Calculated volume per atom and density for crystals of space group P3m1

For 7 crystals of space group P3m1, the volume per atom and density given here come from PET-OMat-S calculations run in UPET 0.3.1. Unlike the other columns, the mean atomic mass follows directly from the formula.

```
crystal     mean atomic mass (u)  volume per atom (Å³)  density (g/cm³)
SnC7                          25                 8.283              5.1
TaWMo2CN3                     76                10.464             12.1
TiTaNb2Co8                    74                12.544              9.8
Cu2AsCl                       59                17.672              5.6
SiGe4Sn3                      84                27.959              5.0
NaBiTe2                      122                42.013              4.8
Cs5Ag3                       124                68.538              3.0
```

Cs5Ag3 has the largest volume per atom in the table (68.538 Å³), and SnC7 has the smallest volume per atom (8.283 Å³). A larger volume per atom generally goes with a higher mean atomic mass across these crystals. The tendency does not hold for Cu2AsCl and TaWMo2CN3. With a larger volume per atom (17.672 Å³ against 10.464 Å³), Cu2AsCl still has a lower mean atomic mass (59 u against 76 u).